Using PBE as implemented in SIESTA 5.4.2, we obtain the distance to the site's neighbours, change in volume per atom and density of states near the Fermi level of 8 point defects in crystals that contain molybdenum, shown in the table.

\begin{tabular}{lrrrrr}
\hline
crystal & crystal structure & defect & mean distance to neighbours (Å) & change in volume (\%) & DOS within 0.4 eV of the Fermi level (states/eV per atom) \\
\hline
Mo3Si & Pm-3n & 16.7\% W & 2.86 & 0.4 & 0.467 \\
TaMo & Cmmm & 25\% Nb & 2.82 & 1.8 & 0.908 \\
WMo3 & Cmmm & 16.7\% Ta & 2.78 & 1.6 & 0.524 \\
NbMoCN & P3m1 & 25\% Sb & 2.34 & 5.9 & 0.451 \\
HfMoN2 & P-6m2 & 25\% C & 2.22 & 0.7 & 0.499 \\
MoH & P4\_2/mmc & 6.25\% F & 2.19 & 3.1 & 0.582 \\
VMoC & I-4m2 & 25\% W & 2.08 & 0.1 & 0.748 \\
Re2MoO9 & Cmmm & N-doped, cell of 24 atoms & 1.87 & 0.6 & 0.236 \\
\hline
\end{tabular}

Knowing the distance to the site's neighbours of a crystal here says little about its density of states near the Fermi level. With 0.908 states/eV per atom, TaMo with 25% Nb tops the table in density of states near the Fermi level, and N-doped Re2MoO9 comes last with 0.236 states/eV per atom.